**Bulk modulus and Young's modulus of crystals that contain titanium, a worked exercise**

Here 13 crystals that contain titanium are set out with their bulk modulus and Young's modulus. None of these figures is measured: each was computed with MACE-MPA-0+D3(BJ) in MACE.

<table>
<tr><th>crystal</th><th>structure</th><th>bulk modulus (GPa)</th><th>Young's modulus (GPa)</th></tr>
<tr><td>ZrHf2TiS8</td><td>P2/m</td><td>45</td><td>65</td></tr>
<tr><td>TiVO4</td><td>P2_1/m</td><td>63</td><td>42</td></tr>
<tr><td>SrSc2TiO6</td><td>Imm2</td><td>118</td><td>118</td></tr>
<tr><td>Ca2TiSnO6</td><td>R3</td><td>135</td><td>152</td></tr>
<tr><td>Ba2TiPbO6</td><td>P4/mmm</td><td>139</td><td>197</td></tr>
<tr><td>ZrTi3Ni4Ge4</td><td>P-43m</td><td>154</td><td>191</td></tr>
<tr><td>Ti3VO8</td><td>Cm</td><td>163</td><td>147</td></tr>
<tr><td>BaSrZrTiO6</td><td>Pmmm</td><td>164</td><td>226</td></tr>
<tr><td>TiZn2GeO6</td><td>R3</td><td>171</td><td>141</td></tr>
<tr><td>SrTi2PbO6</td><td>Fm-3m</td><td>182</td><td>259</td></tr>
<tr><td>ScTiTaO6</td><td>P4_2nm</td><td>207</td><td>248</td></tr>
<tr><td>TiO2</td><td>P4_2/mnm</td><td>208</td><td>258</td></tr>
<tr><td>Hf4Ti2SiGeO16</td><td>P-4m2</td><td>213</td><td>182</td></tr>
</table>

Crystals with a higher bulk modulus tend, on the whole, to have a higher Young's modulus as well. This does not hold for every pair. Although the bulk modulus of TiZn2GeO6 (171 GPa) is higher than that of Ba2TiPbO6 (139 GPa), the Young's modulus of TiZn2GeO6 is lower: 141 GPa against 197 GPa. Comparing Hf4Ti2SiGeO16 with BaSrZrTiO6 gives another exception. Although Hf4Ti2SiGeO16 has the higher bulk modulus, at 213 GPa against 164 GPa, its Young's modulus of 182 GPa is lower than the 226 GPa found for BaSrZrTiO6. Looking down the Young's modulus column, the values run from 42 GPa for TiVO4 up to 259 GPa for SrTi2PbO6.